Crystals of space group P-6m2, mean nearest-neighbour distance and Fermi velocity

For 8 crystals of space group P-6m2 I calculated the mean nearest-neighbour distance and Fermi velocity with r2SCAN+SOC, using the unnamed code. The results are in the table below.

| crystal | mean nearest-neighbour distance (Å) | mean Fermi velocity (×10⁵ m/s) |
|---|---|---|
| TiTaC2 | 2.109 | 6.273 |
| Fe2SeS | 2.343 | 2.635 |
| TaInS2 | 2.561 | 5.257 |
| InBiS2 | 2.722 | 3.999 |
| TiTaCu2 | 2.744 | 2.713 |
| HfTaCu2 | 2.785 | 2.928 |
| SrAlGe | 2.802 | 6.175 |
| BaPdAs | 2.834 | 4.795 |

Of all entries, BaPdAs has the largest mean nearest-neighbour distance, at 2.834 Å, and TiTaC2 has the smallest, at 2.109 Å. I looked for a link between mean nearest-neighbour distance and Fermi velocity here and did not find a clear one. HfTaCu2 and SrAlGe have nearly the same mean nearest-neighbour distance (2.785 Å and 2.802 Å), but clearly different Fermi velocities (2.928 ×10⁵ m/s and 6.175 ×10⁵ m/s).